Below are the layer spacing and energy above the bulk for 9 sheets that contain lead, calculated with PET-OMat-S+D3(BJ) as implemented in UPET.

```json
[
  {"crystal": "TiPbI3Cl3", "form": "2 layers", "layer spacing (Å)": 6.1968, "energy above the bulk (J/m²)": 0.2},
  {"crystal": "PbI2", "form": "3 layers", "layer spacing (Å)": 7.0047, "energy above the bulk (J/m²)": 0.2},
  {"crystal": "CaPb3I8", "form": "2 layers", "layer spacing (Å)": 6.9560, "energy above the bulk (J/m²)": 0.2},
  {"crystal": "SiPbAs2", "form": "2 layers", "layer spacing (Å)": 8.7047, "energy above the bulk (J/m²)": 0.2},
  {"crystal": "CdPbTe2", "form": "2 layers", "layer spacing (Å)": 8.4121, "energy above the bulk (J/m²)": 0.3},
  {"crystal": "ZnPbTe2", "form": "2 layers", "layer spacing (Å)": 8.3983, "energy above the bulk (J/m²)": 0.3},
  {"crystal": "HgPbTe2", "form": "3 layers", "layer spacing (Å)": 8.2578, "energy above the bulk (J/m²)": 0.4},
  {"crystal": "SiPbN2", "form": "2 layers", "layer spacing (Å)": 7.1462, "energy above the bulk (J/m²)": 0.5},
  {"crystal": "Sn3PbO4", "form": "2 layers", "layer spacing (Å)": 4.8070, "energy above the bulk (J/m²)": 0.6}
]
```

There is no obvious connection between the energy above the bulk and the layer spacing across these crystals. SiPbAs2 has the largest layer spacing in the table at 8.7047 Å, while Sn3PbO4 has the smallest at 4.8070 Å. The mean layer spacing is 8.3561 Å over the 3 crystals that contain tellurium and 6.8026 Å over the others.